Table of net spin moment per atom and work function for single layers

We ran LDA calculations in Quantum ESPRESSO for 8 single layers, and the table gives their net spin moment per atom and work function.

| crystal | net moment per atom (μB) | work function (eV) |
|---|---|---|
| TaVSnS6 | 0.08 | 5.7 |
| VTe2 | 0.11 | 4.9 |
| FeTe | 0.99 | 4.4 |
| LiFeI4 | 0.00 | 5.7 |
| VS2 | 0.00 | 5.7 |
| TaVPdS6 | 0.19 | 5.5 |
| MnPS3 | 0.40 | 4.7 |
| TaVPtS6 | 0.22 | 5.4 |

The 5 crystals that contain vanadium have a mean net spin moment per atom of 0.12 μB. The others average 0.46 μB. The work function and the net spin moment per atom tend to move in opposite directions: a larger work function usually comes with a smaller net spin moment per atom. An exception appears with TaVPdS6 (work function 5.5 eV, net spin moment per atom 0.19 μB) and VTe2 (work function 4.9 eV, net spin moment per atom 0.11 μB): the crystal with the larger work function, TaVPdS6, has the larger net spin moment per atom.